For 8 crystals of space group P-3m1, the formation energy and mean nearest-neighbour distance were calculated with vdW-DF-cx using SIESTA 5.4.2, and the results are given below.

```
crystal     formation energy (eV/atom)  mean nearest-neighbour distance (Å)
Ba3Sc2HfO9                      -3.426                                2.247
Y2O3                            -3.905                                2.268
Ga2TeSe                         -0.440                                2.528
Al2TeSe                         -0.532                                2.569
In8Cu5Au3                       -0.001                                2.640
In2TeSe                         -0.377                                2.768
In2Au3                          -0.105                                2.808
AuSn2Sb                          0.000                                2.939
```

The calculated mean nearest-neighbour distance was largest for AuSn2Sb (2.939 Å) and smallest for Ba3Sc2HfO9 (2.247 Å). As a tendency, the mean nearest-neighbour distance was larger for crystals with a higher formation energy.

Ba3Sc2HfO9 was an exception when compared with Y2O3. Its formation energy was higher, -3.426 eV/atom against -3.905 eV/atom, and yet its mean nearest-neighbour distance was smaller, 2.247 Å against 2.268 Å. For Al2TeSe 2.569 Å, Ga2TeSe 2.528 Å, In2TeSe 2.768 Å, in which one element moved down its group, the mean nearest-neighbour distance did not follow a single direction.